The data cover 9 crystals of space group P6/mmm. Their elastic constant C44, elastic constant C33 and elastic constant C12 were computed in the unnamed plane-wave code at the PBEsol level.

| crystal | C44 (GPa) | C33 (GPa) | C12 (GPa) |
|---|---|---|---|
| LaRu3B2 | 102.8 | 368.9 | 174 |
| ThCo2H2 | 38.0 | 224.9 | 171 |
| NaCu2 | 23.8 | 13.9 | 53 |
| WSe3 | 13.5 | 163.4 | 32 |
| NaAu2 | 11.2 | 180.2 | 79 |
| NaIn2 | 8.8 | 34.8 | 26 |
| NaAg2 | 7.4 | 114.5 | 49 |
| LiCu2 | 4.1 | 218.0 | 79 |
| KAs4IO6 | 2.2 | 27.4 | 52 |

Crystals with a higher elastic constant C33 mostly have a higher elastic constant C12 as well. This is a tendency, and exceptions occur. Against the trend, the elastic constant C12 of WSe3 is lower than that of NaCu2, at 32 GPa against 53 GPa. This holds although the elastic constant C33 of WSe3 is higher, at 163.4 GPa against 13.9 GPa. Split the table by whether the crystals contain sodium. The 4 that do have a mean elastic constant C33 of 85.8 GPa. The others average 200.5 GPa.